**Calculated electron affinity, ionisation energy and minimum direct gap of films that contain indium**

For 15 films that contain indium, the table gives the electron affinity, ionisation energy and minimum direct gap as calculated with HSE06@PBE in GPAW 26.7.0. Before the calculations, each structure was relaxed with PBEsol.

```
crystal            crystal structure                     film  electron affinity (eV)  ionisation energy (eV)  minimum direct gap (eV)
AlGa4InAs6(010)                   Cm                    6.1 Å                   4.707                   5.489                      1.1
AlIn2N3(010)                    Imm2                   15.2 Å                   4.320                   5.900                      1.6
InTlS2(11-20)                   R-3m                    7.7 Å                   4.317                   5.989                      1.7
Al4Ga3In2N9(010)                   –  14 Å, In at the surface                   4.058                   5.330                      1.3
AlInAs2(11-20)                   R3m                   10.4 Å                   4.036                   5.441                      1.7
Al2InP3(100)                   I-4m2                    7.9 Å                   3.966                   5.946                      2.5
Al2GaIn2P5(010)                   Cm                    7.9 Å                   3.838                   5.949                      2.4
Al2InAs2P(010)                    Cm                    8.1 Å                   3.811                   5.738                      2.2
In3AsP2(11-20)                  P3m1                    8.4 Å                   3.750                   5.493                      1.7
InAlSb2(11-20)                  P3m1                    8.9 Å                   3.658                   5.157                      1.8
Li2In2SeS3(11-20)                  –   8 Å, Se at the surface                   3.579                   6.910                      3.3
InP(110)                 zinc blende                    4.2 Å                   3.404                   5.779                      2.6
Ga2InP3(100)                   I-4m2                    3.9 Å                   3.386                   5.736                      2.3
AlInTeC(11-20)                   R3m                    3.9 Å                   3.358                   5.508                      2.3
Y2AlInN4(11-20)                 P3m1                    3.6 Å                   2.061                   4.469                      2.4
```

Of all entries, Li2In2SeS3(11-20) has the largest minimum direct gap and AlGa4InAs6(010) the smallest minimum direct gap, with 3.3 eV and 1.1 eV. As a tendency, a smaller electron affinity is found together with a larger minimum direct gap. One exception is Al2InP3(100), whose minimum direct gap (2.5 eV) is larger than that of InAlSb2(11-20) (1.8 eV) while its electron affinity (3.966 eV) is larger than that of InAlSb2(11-20) (3.658 eV). The 4 crystals that contain arsenic have a mean minimum direct gap of 1.7 eV, the others one of 2.2 eV.